Here we have calculated the degree of spin polarisation near the Fermi level and lattice parameter c for 6 crystals of space group P-4m2, using LDA as the method and GPAW 26.7.0 as the program, and collected the results in a table.

| crystal | degree of spin polarisation (%) | c (Å) |
|---|---|---|
| RbInCuN2 | 15 | 6.2183 |
| MnZn3Be3Co | 12 | 6.7073 |
| Ti2MnAl2FePt2 | 29 | 5.9485 |
| FePd3Pt4 | 3 | 7.6412 |
| FeNi3Pt4 | 31 | 7.4909 |
| Ti2MnAl2FePd2 | 5 | 5.9372 |

Sorting the table by degree of spin polarisation near the Fermi level leaves the values of lattice parameter c in no recognisable order, so the two appear unrelated in this set. If we sort the table by degree of spin polarisation near the Fermi level, FeNi3Pt4 comes out on top with 31 %, and FePd3Pt4 sits at the bottom with 3 %. The mean degree of spin polarisation near the Fermi level is 21 % for the 3 crystals that contain platinum and 11 % for the crystals that remain.